Results for crystals that contain iron: maximum atomic spin moment and volume per atom

Values of maximum atomic spin moment and volume per atom were calculated for 10 crystals that contain iron using PBE in Quantum ESPRESSO and are tabulated here.

```
crystal	structure	max. spin moment of an atom (μB)	volume per atom (Å³)
LiFeC2O6	R32	3.860	10.09
Sc2FeSe4	spinel	3.218	23.90
Fe4Co3Ni	P4/mmm	2.818	11.51
FeNi2	Cmcm	2.785	11.19
Fe6PtSi	P4/mmm	2.660	12.11
KFe2Se3	Cmcm	2.590	25.26
Sr2LaFeO6	R-3	2.351	14.25
SrZrFe4	F-43m	2.325	16.28
Fe3Si	Pm-3n	2.238	11.51
Mg3FeB8	Cmmm	1.793	8.97
```

The data give no clear connection between volume per atom and maximum atomic spin moment.